## A table of formation energies for crystals that contain bismuth

Calculations with r2SCAN in GPAW 26.7.0 supply the formation energies of 9 crystals that contain bismuth, which the following table sets side by side. The mean atomic mass is simple arithmetic on the formula, not an output of the calculations.

| crystal | structure | mean atomic mass (u) | formation energy (eV/atom) |
|---|---|---|---|
| Mg3BiAs2P | P-6m2 | 66.1 | -0.27 |
| Bi4SeS3I4 | Pm | 126.6 | -0.58 |
| B12Bi2SbAs3P6 | Pm | 45.0 | 0.00 |
| Cs4Bi2AsCl3 | Cm | 113.1 | -1.22 |
| CdSnBiSb | I2_12_12_1 | 140.5 | -0.02 |
| AlGaInBiSb4 | Ama2 | 113.4 | -0.05 |
| KMgBi | P4/nmm | 90.8 | -0.63 |
| Cs2AgBiI5Br | I4mm | 129.7 | -1.20 |
| NaSn2BiO6 | P4/mmm | 56.5 | -1.60 |

The formation energy and the mean atomic mass show no clear relation in this table.